Calculated values of electron affinity, ionisation energy and band gap, films with (100) faces that contain arsenic

This table collects calculated electron affinity, ionisation energy and band gap for 16 films with (100) faces that contain arsenic. The calculations used HSE06@PBE and were carried out in GPAW. The crystal structures were relaxed with PBE before these calculations.

| crystal | crystal structure | film | electron affinity (eV) | ionisation energy (eV) | band gap (eV) |
|---|---|---|---|---|---|
| Al5As4P(100) | Imm2 | 4.0 Å | 3.43 | 6.17 | 2.7 |
| Al2Ga3As3P2(100) | Imm2 | 4.0 Å | 3.42 | 5.98 | 2.6 |
| Ga5AsP4(100) | Imm2 | 3.9 Å | 3.44 | 5.98 | 2.5 |
| Al2InAs2P(100) | Imm2 | 4.1 Å | 3.39 | 5.97 | 2.6 |
| Al2Ga3AsP4(100) | Imm2 | 7.9 Å | 3.86 | 5.88 | 2.0 |
| Al4GaAs5(100) | Imm2 | 8.1 Å | 3.85 | 5.69 | 1.8 |
| Ga6AsP5(100) | C2 | 11.8 Å | 3.92 | 5.66 | 1.7 |
| Al6Sb2AsP3(100) | C2 | 12.3 Å | 4.09 | 5.60 | 1.5 |
| AlIn2As3(100) | I-4m2 | 8.5 Å | 3.78 | 5.35 | 1.6 |
| Al3As2N(100) | I-4m2 | 9.4 Å | 3.96 | 5.14 | 1.2 |
| AlGa2Sb2As(100) | Imm2 | 6.4 Å | 4.42 | 5.01 | 0.6 |
| Al4Ga2Sb3As3(100) | – | 8 Å, Sb at the surface | 3.77 | 4.99 | 1.2 |
| In6BiSb2AsP2(100) | – | 9 Å, Bi at the surface | 3.81 | 4.52 | 0.7 |
| KMgAs(100) | P4/nmm | 6.9 Å | 2.87 | 3.99 | 1.1 |
| Na2PdAs2(100) | Cmcm | 12.0 Å | 2.85 | 3.93 | 1.1 |
| Sr4As2O(100) | I4/mmm | 9.7 Å | 1.99 | 3.04 | 1.1 |

- Crystals with a higher ionisation energy tend to have a larger band gap as well, though not without exception.
- One exception is AlGa2Sb2As(100) compared with KMgAs(100). Its ionisation energy of 5.01 eV exceeds the 3.99 eV of KMgAs(100), while its band gap of 0.6 eV is smaller than the 1.1 eV of KMgAs(100).
- The tendency also fails for In6BiSb2AsP2(100) relative to Na2PdAs2(100). The ionisation energy of In6BiSb2AsP2(100) is higher (4.52 eV compared with 3.93 eV), whereas its band gap is smaller, with 0.7 eV compared with 1.1 eV.